### Volume per atom and Debye temperature across crystals of the Cu3Au type

For 12 crystals of the Cu3Au type we have calculated the volume per atom and Debye temperature with PBE, and the runs were done in Quantum ESPRESSO. The results are tabulated below.

| crystal | volume per atom (Å³) | elastic Debye temperature (K) |
|---|---|---|
| La3Sn | 32.168 | 192.59 |
| CoAg3 | 16.473 | 238.91 |
| FePt3 | 14.969 | 296.63 |
| Pd3Sn | 16.518 | 300.64 |
| Ni3Au | 12.648 | 340.72 |
| FePd3 | 14.730 | 346.43 |
| AgMo3 | 15.946 | 383.47 |
| VZn3 | 13.922 | 416.02 |
| ScSi3 | 15.592 | 476.81 |
| NbRh3 | 14.755 | 488.81 |
| FeNi3 | 11.149 | 502.59 |
| AlNi3 | 11.337 | 506.70 |

By and large, the Debye temperature falls as the volume per atom rises. Crystals whose volume per atom is larger tend to have a Debye temperature that is lower. ScSi3 goes against this: its volume per atom is larger than that of Ni3Au (15.592 Å³ against 12.648 Å³), yet its Debye temperature is higher (476.81 K against 340.72 K).

AgMo3 and FePt3 are a further exception: AgMo3 has the larger volume per atom (15.946 Å³ against 14.969 Å³), yet its Debye temperature is higher, at 383.47 K against 296.63 K. For volume per atom, the extremes are La3Sn at 32.168 Å³ and FeNi3 at 11.149 Å³, the former being the largest and the latter the smallest in the set.